For 9 crystals of space group P6_3/mmc, I give the volume per atom and density below. These are calculated values, obtained with PBEsol as implemented in VASP. The column for mean atomic mass is derived from each formula, not computed.

\begin{tabular}{lrrr}
\hline
crystal & volume per atom (Å³) & density (g/cm³) & mean atomic mass (u) \\
\hline
CuO & 12.55 & 5.263 & 39.8 \\
Cr3Pt & 12.30 & 11.849 & 87.8 \\
TaW3C2 & 12.76 & 16.408 & 126.1 \\
YbMg2 & 27.24 & 4.505 & 73.9 \\
VMn2 & 11.39 & 7.815 & 53.6 \\
SrIn2 & 28.69 & 6.121 & 105.8 \\
Ag3Sn & 18.19 & 10.094 & 110.6 \\
GaCN2 & 10.75 & 4.237 & 27.4 \\
ScMoC2 & 10.86 & 6.302 & 41.2 \\
\hline
\end{tabular}

Crystals with a larger volume per atom mostly have a higher mean atomic mass as well, though not in every case. I note an exception in CuO and VMn2. The volume per atom is 12.55 Å³ for CuO and 11.39 Å³ for VMn2, and the mean atomic mass is 39.8 u and 53.6 u, so the mean atomic mass of CuO is lower.

YbMg2 compared with TaW3C2 is a further case. Its volume per atom is larger (27.24 Å³ vs. 12.76 Å³), and its mean atomic mass is nevertheless lower (73.9 u vs. 126.1 u). The crystals that contain carbon, 3 in number, average 11.46 Å³ in volume per atom, while the rest average 18.39 Å³. I note that CuO and TaW3C2 are close in volume per atom, 12.55 Å³ versus 12.76 Å³, yet far apart in mean atomic mass, 39.8 u versus 126.1 u.